**Table of density, transverse speed of sound, minimum optical phonon frequency and shear modulus for crystals that contain iron**

For 8 crystals that contain iron I have put together the density, transverse speed of sound, minimum optical phonon frequency and shear modulus below. None of these numbers are measured. They come from PET-OMat-S calculations run in UPET.

\begin{tabular}{lrrrr}
\hline
crystal & density (g/cm³) & transverse speed of sound (km/s) & min. optical phonon at Γ (cm⁻¹) & shear modulus (GPa) \\
\hline
Li2FeP2Te6 (P312) & 5.1 & 1.6 & 36.51 & 12 \\
MnFePdPt (Pmm2) & 11.9 & 2.4 & 98.18 & 70 \\
Fe3RuSi4 (R3) & 6.8 & 4.2 & 182.32 & 118 \\
MnFe3B2 (Fmm2) & 7.5 & 4.1 & 132.48 & 126 \\
MnFeCoNi (Pmm2) & 8.9 & 3.4 & 161.73 & 104 \\
Fe2CoPd (P-6m2) & 9.1 & 1.9 & 55.89 & 33 \\
Fe3Ag (Cu3Au type) & 8.5 & 1.9 & 123.14 & 29 \\
Fe7Co (Cmmm) & 8.2 & 3.2 & 55.63 & 82 \\
\hline
\end{tabular}

As a rough guide, the crystals whose transverse speed of sound is higher are mostly also the ones whose shear modulus is higher. The tendency does not hold for Fe3RuSi4 and MnFe3B2. Although Fe3RuSi4 has a higher transverse speed of sound (4.2 km/s against 4.1 km/s), its shear modulus (118 GPa) is lower than that of MnFe3B2 (126 GPa).